Table of band gap and ionisation energy for single layers

Listed are 14 single layers with their band gap and ionisation energy, as calculated by r2SCAN in GPAW.

| crystal | band gap (eV) | ionisation energy (eV) |
|---|---|---|
| CsF | 5.128 | 5.446 |
| GaP | 1.794 | 5.547 |
| Pt3Te4S2 | 0.575 | 4.916 |
| W2Te3S | 1.172 | 4.937 |
| VS2 | 0.487 | 6.257 |
| Al3Se2S | 2.304 | 6.134 |
| TlF | 4.011 | 6.109 |
| TaReSe2S2 | 1.167 | 5.575 |
| Ga2InTe3 | 1.803 | 5.548 |
| GeO | 2.650 | 5.965 |
| HfSn3S8 | 1.192 | 6.974 |
| InF | 2.107 | 5.088 |
| Al3GaTe4 | 1.650 | 5.079 |
| SnO2 | 3.523 | 8.723 |

At the ends of the range of the ionisation energy stand SnO2 (8.723 eV) and Pt3Te4S2 (4.916 eV). No consistent tendency linking the band gap to the ionisation energy is observed in the table. Among the 4 crystals that contain tellurium, the ionisation energy averages 5.120 eV, against 6.182 eV among the others.